Values of ionisation energy and minimum direct gap in films with (10-10) faces

This entry gives the calculated ionisation energy and minimum direct gap for 11 films with (10-10) faces, obtained with PBEsol in GPAW 26.7.0. Before these calculations, a relaxation with PBE fixed the crystal structures.

| crystal | crystal structure | film | ionisation energy (eV) | minimum direct gap (eV) |
|---|---|---|---|---|
| Si(10-10) | P6_3/mmc | 6.7 Å, H-capped | 4.667 | 0.978 |
| ScGaN2(10-10) | R-3m | 3.6 Å | 4.341 | 1.152 |
| GaAlN2(10-10) | R-3m | 4.3 Å | 3.980 | 0.191 |
| SiC(10-10) | P6_3mc | 8.0 Å, H-capped | 4.998 | 2.629 |
| InP(10-10) | wurtzite | 14.6 Å | 5.132 | 0.852 |
| CsTlI2(10-10) | P-3m1 | 13.5 Å | 5.569 | 2.893 |
| ZnO(10-10) | wurtzite | 5.7 Å | 5.939 | 1.276 |
| Al5GaAs6(10-10) | P31m | 12.1 Å | 5.356 | 1.628 |
| Sc2InN3(10-10) | P-3m1 | 11.3 Å | 3.788 | 0.424 |
| ZnSe(10-10) | wurtzite | 7.0 Å | 5.804 | 1.824 |
| LiMgP(10-10) | P-62m | 5.7 Å | 3.941 | 0.384 |

As a rule, the minimum direct gap is larger where the ionisation energy is higher, with some exceptions. Against the trend, the minimum direct gap of ZnO(10-10) is smaller than that of SiC(10-10), 1.276 eV against 2.629 eV, although its ionisation energy is higher, 5.939 eV against 4.998 eV.